For 14 crystals that contain cobalt, the volume per atom, net spin moment per atom and formation energy were calculated in VASP at the PBE level and are listed below.

```
crystal	volume per atom (Å³)	net moment per atom (μB)	formation energy (eV/atom)
Sc3Co2SiGe2 (Cmcm)	16.38	0.000	-0.74
Sc2CoIr5B2 (P4/mbm)	13.39	0.293	-0.66
La3Co4Si4 (Immm)	18.16	0.045	-0.63
HfAl8Co4 (I4/mmm)	13.78	0.000	-0.49
Sc5In4Co2 (Pbam)	19.96	0.000	-0.46
Ta3Co20B6 (Fm-3m)	10.09	0.474	-0.31
FeCoNi2B2 (Fmm2)	8.85	0.536	-0.25
Mn3Co20B6 (Fm-3m)	9.80	1.015	-0.17
CoRuP3 (P-4c2)	13.61	0.000	-0.10
TaCo2Cu (P4/mmm)	12.71	0.064	-0.09
Mg17Al11Co (Cm)	19.55	0.000	-0.03
Fe4Co3Ni (Im-3m)	11.48	2.104	-0.02
Ga3Co20C6 (Fm-3m)	9.59	0.535	0.04
CoNi3Ag2Sn2 (Pm)	15.09	0.219	0.05
```

- Volume per atom and net spin moment per atom tend to move in opposite directions here, with some exceptions.
- Against the tendency, La3Co4Si4 shows a larger volume per atom than HfAl8Co4 (18.16 Å³ vs. 13.78 Å³), while its net spin moment per atom is larger (0.045 μB vs. 0.000 μB).
- Averaged over the 3 crystals that contain nickel, the net spin moment per atom is 0.953 μB, against 0.221 μB for the rest.